### Calculated distance to the site's neighbours, substitution energy and change in volume per atom for germanium-doped crystals that contain arsenic

Listed here are 13 germanium-doped crystals that contain arsenic together with their distance to the site's neighbours, substitution energy and change in volume per atom, which were obtained from MACE-MPA-0+D3(BJ) calculations in MACE.

| crystal | crystal structure | defect | mean distance to neighbours (Å) | substitution energy (eV) | change in volume (%) |
|---|---|---|---|---|---|
| K2Be2AsP | P-6m2 | Ge-doped, cell of 24 atoms | 2.2206 | 1.852 | 0.31 |
| B3AsP2 | Pmm2 | Ge-doped, cell of 24 atoms | 2.2529 | 2.041 | 4.97 |
| AlGa5AsP5 | Pm | Ge-doped, cell of 24 atoms | 2.3862 | 1.096 | -0.28 |
| Ga2InAsP2 | I-4m2 | Ge-doped, cell of 30 atoms | 2.4153 | 0.873 | 0.11 |
| Al7As6P | Imm2 | Ge-doped, cell of 28 atoms | 2.4321 | 1.243 | -0.44 |
| AlGa2As3 | Imm2 | Ge-doped, cell of 30 atoms | 2.4360 | 1.172 | 0.44 |
| Al2AsP | R3m | Ge-doped, cell of 28 atoms | 2.4476 | 1.599 | 0.46 |
| AlAs | zinc blende | Ge-doped, cell of 54 atoms | 2.4638 | 1.576 | 0.40 |
| Al2Ga3As5 | R3m | Ge-doped, cell of 30 atoms | 2.4664 | 0.956 | -0.29 |
| GaInAs2 | P3m1 | Ge-doped, cell of 36 atoms | 2.5258 | 0.861 | 0.06 |
| AlGaIn2As4 | R3m | Ge-doped, cell of 32 atoms | 2.5300 | 1.135 | 0.36 |
| AlGa3In2SbAs5 | Cm | Ge-doped, cell of 36 atoms | 2.5403 | 0.308 | -1.27 |
| TaAs | I4_1md | Ge-doped, cell of 36 atoms | 2.6090 | 0.657 | 0.02 |

- Among these crystals, Ge-doped B3AsP2 has the highest substitution energy, 2.041 eV, and Ge-doped AlGa3In2SbAs5 the lowest substitution energy, 0.308 eV.
- Crystals with a larger change in volume per atom tend to have a higher substitution energy as well.
- This does not hold for Ge-doped Ga2InAsP2 compared with Ge-doped Al7As6P. With a larger change in volume per atom, 0.11 % versus -0.44 %, Ge-doped Ga2InAsP2 nonetheless has a lower substitution energy, 0.873 eV versus 1.243 eV.
- On average, crystals that contain gallium (7 of them) show a substitution energy of 0.914 eV, and the others one of 1.495 eV.

For each defect, the energy refers to a neutral defect and to atoms exchanged with the pure elements.